Crystals of space group R3 compared by formation energy and band gap

For 14 crystals of space group R3, formation energy and band gap were computed using PBEsol in VASP, and the results are collected below. The column for mean atomic mass is taken from the formula of each crystal.

| crystal | formation energy (eV/atom) | band gap (eV) | mean atomic mass (u) |
|---|---|---|---|
| Lu3Al4InO12 | −3.1128 | 3.2 | 47.0 |
| Al4GaBi3O12 | −2.2283 | 2.5 | 49.8 |
| Na2HfMoO6 | −2.5190 | 1.8 | 41.6 |
| InNi2PO6 | −1.3782 | 1.0 | 35.9 |
| Ag3SBr | −0.1721 | 0.6 | 87.1 |
| LiNbAgBiO6 | −1.5905 | 0.3 | 51.3 |
| Pd4Te7Se | −0.3259 | 0.0 | 116.5 |
| CrPt3Si4 | −0.4753 | 0.0 | 93.7 |
| Pt3Te4S2 | −0.3690 | 0.0 | 128.9 |
| Ta3MoS6 | −0.9240 | 0.0 | 83.1 |
| Ta3MoSe6 | −0.5370 | 0.0 | 111.3 |
| Ni4Si3Ge | −0.4228 | 0.0 | 49.0 |
| Ti2GaCuSe6 | −0.7254 | 0.0 | 70.3 |
| Ta3MoO6 | −2.1169 | 0.0 | 73.5 |

- The formation energy ranges from −3.1128 eV/atom for Lu3Al4InO12 to −0.1721 eV/atom for Ag3SBr.
- In general, mean atomic mass and formation energy go up together here, with a few departures.
- Compare Ta3MoS6 with Ni4Si3Ge. The mean atomic mass of Ta3MoS6 is 83.1 u, that of Ni4Si3Ge 49.0 u, and yet the formation energy of Ta3MoS6 (−0.9240 eV/atom) is lower than that of Ni4Si3Ge (−0.4228 eV/atom).
- In Ta3MoO6 −2.1169 eV/atom, Ta3MoS6 −0.9240 eV/atom, Ta3MoSe6 −0.5370 eV/atom, only one element changes, moving down its group, and each step raises the formation energy.
- The 6 crystals that contain oxygen have a mean formation energy of −2.1576 eV/atom. The others average −0.4939 eV/atom.
- With mean atomic masses of 49.8 u and 49.0 u, Al4GaBi3O12 and Ni4Si3Ge are close, but their formation energies of −2.2283 eV/atom and −0.4228 eV/atom are not.